### Crystals of three elements: density, Debye temperature and shear modulus

Below you will find 13 crystals of three elements with their density, Debye temperature and shear modulus, all of them computed with AM05 in SIESTA.

| crystal | structure | density (g/cm³) | elastic Debye temperature (K) | shear modulus (GPa) |
|---|---|---|---|---|
| CuAgBr2 | P-4m2 | 5.3 | 108 | 4.68 |
| Cs2PtF6 | Fm-3m | 5.2 | 139 | 6.79 |
| K2ICl | P4/mmm | 2.5 | 161 | 6.97 |
| NbCu3Se4 | P-43m | 5.5 | 235 | 22.31 |
| GaAlSb2 | R3m | 4.8 | 273 | 31.30 |
| Y3InN | Pm-3m | 6.0 | 397 | 68.76 |
| LiAlGe | half-Heusler | 3.3 | 504 | 53.39 |
| VMoH | Cm | 8.0 | 525 | 93.22 |
| LiNbO3 | R3c | 4.6 | 556 | 62.96 |
| LiAlSi | half-Heusler | 2.0 | 674 | 56.14 |
| ScGaN2 | R-3m | 5.7 | 675 | 112.70 |
| SrTiO3 | cubic perovskite | 5.1 | 701 | 120.67 |
| ScAlN2 | R-3m | 4.2 | 963 | 166.19 |

Crystals with a higher Debye temperature mostly have a higher shear modulus as well. This does not hold for LiAlSi and Y3InN. Although LiAlSi has a higher Debye temperature, 674 K against 397 K, its shear modulus of 56.14 GPa is lower than the 68.76 GPa of Y3InN.

ScAlN2 has the highest Debye temperature in the table, 963 K, and CuAgBr2 the lowest, 108 K. Taking the 3 crystals that contain nitrogen on their own, their Debye temperature averages 678 K, against 388 K for the rest.